This table collects calculated net spin moments per atom for 8 crystals that contain rhodium. The calculations were carried out in VASP 6.6.1 with LAK. All structures had first been relaxed with PBE, and these relaxed structures were then used for the calculations. The mean atomic mass in the table is not a calculated result, as it follows directly from the chemical formula.

\begin{tabular}{lrrr}
\hline
crystal & structure & net moment per atom (μB) & mean atomic mass (u) \\
\hline
CoRh & R-3m & 1.53 & 81 \\
CoRh & WC type & 1.42 & 81 \\
Mn4RhIr3Si4 & Pm & 1.29 & 84 \\
MnRh2Ge & Heusler & 1.26 & 83 \\
NiCuRh & P3m1 & 0.45 & 75 \\
Al8Co4Ni2PtRh & I4/mmm & 0.21 & 54 \\
Al4Co2NiRh & P4/mmm & 0.19 & 48 \\
Al2CoRh & P4/mmm & 0.10 & 54 \\
\hline
\end{tabular}

There is a general tendency for the net spin moment per atom to be larger where the mean atomic mass is higher. Mn4RhIr3Si4 and CoRh (R-3m) are a case where the tendency fails, since Mn4RhIr3Si4 has the higher mean atomic mass (84 u compared with 81 u) but a net spin moment per atom that is smaller (1.29 μB compared with 1.53 μB). The 3 crystals that contain aluminium have a mean net spin moment per atom of 0.17 μB, whereas the others have a mean of 1.19 μB. CoRh (R-3m) comes out with the largest net spin moment per atom in the table, 1.53 μB, whilst Al2CoRh has the smallest net spin moment per atom, 0.10 μB.